Calculated elastic constant C12, elastic constant C33, Poisson's ratio and longitudinal speed of sound of crystals that contain germanium

For each of 10 crystals that contain germanium the table gives elastic constant C12, elastic constant C33, Poisson's ratio and longitudinal speed of sound from SevenNet-l3i5 calculations run in SevenNet.

| crystal | structure | C12 (GPa) | C33 (GPa) | Poisson's ratio | longitudinal speed of sound (km/s) |
|---|---|---|---|---|---|
| CdGe2Te3 | P-3m1 | 28.7 | 70.98 | 0.320 | 3.3 |
| Ge2SnTeSe2 | P-3m1 | 26.5 | 76.24 | 0.258 | 3.9 |
| Sr6SiGeO2 | P4/mmm | 21.1 | 74.13 | 0.249 | 4.1 |
| FeGe2 | P4/mmm | 116.4 | 272.68 | 0.415 | 4.6 |
| Cd4SiGeO8 | P3m1 | 79.9 | 214.54 | 0.392 | 4.7 |
| VAl2Ge | P4/mmm | 93.4 | 142.75 | 0.410 | 5.4 |
| Zr3Co3Si2Ge | P-6 | 120.8 | 242.43 | 0.343 | 5.9 |
| MgZnSiGeP4 | I-4 | 56.8 | 92.81 | 0.318 | 5.9 |
| ZrGeN2 | R-3m | 164.2 | 201.30 | 0.433 | 6.1 |
| W2SiGeO8 | I-4 | 231.6 | 323.39 | 0.372 | 6.4 |

No crystal in the table exceeds ZrGeN2 in Poisson's ratio (0.433), and none falls below Sr6SiGeO2 (0.249). On the whole, the elastic constant C12 is higher for crystals whose Poisson's ratio is higher. An exception: FeGe2 has a higher Poisson's ratio than W2SiGeO8 (0.415 against 0.372), yet its elastic constant C12 is lower (116.4 GPa against 231.6 GPa). Whether each of these crystals can actually be made is not settled by such calculations, and some are purely hypothetical.